Here we look at 10 crystals that contain fluorine. Their formation energy and minimum direct gap, as listed below, are results of calculations with MS2, performed in GPAW 26.7.0.

| crystal | structure | formation energy (eV/atom) | minimum direct gap (eV) |
|---|---|---|---|
| CuBiNF | P3m1 | -0.059 | 0.8 |
| AlCuNF | P3m1 | -1.210 | 1.6 |
| ScCuNF | P3m1 | -1.335 | 1.6 |
| GaHF2 | P4/mmm | -1.553 | 2.1 |
| InHF2 | P4/mmm | -1.524 | 2.9 |
| ScHF2 | P4/mmm | -2.721 | 3.8 |
| NaSrCO3F | P-6m2 | -2.312 | 3.9 |
| KSrCO3F | P-6m2 | -2.426 | 4.6 |
| Li3Cl2F | I4/mmm | -2.171 | 6.9 |
| Cs2SiF6 | Fm-3m | -3.070 | 7.7 |

When we compare formation energy and minimum direct gap, we find that they tend to move in opposite directions: a higher formation energy mostly goes with a smaller minimum direct gap. Not every crystal fits this picture. For Li3Cl2F the formation energy is -2.171 eV/atom, which is higher than the -2.721 eV/atom of ScHF2, but for ScHF2 the minimum direct gap is 3.8 eV, and that of Li3Cl2F, 6.9 eV, is larger. Averaged over the 3 crystals that contain copper, the minimum direct gap comes to 1.3 eV, compared with 4.6 eV for the others.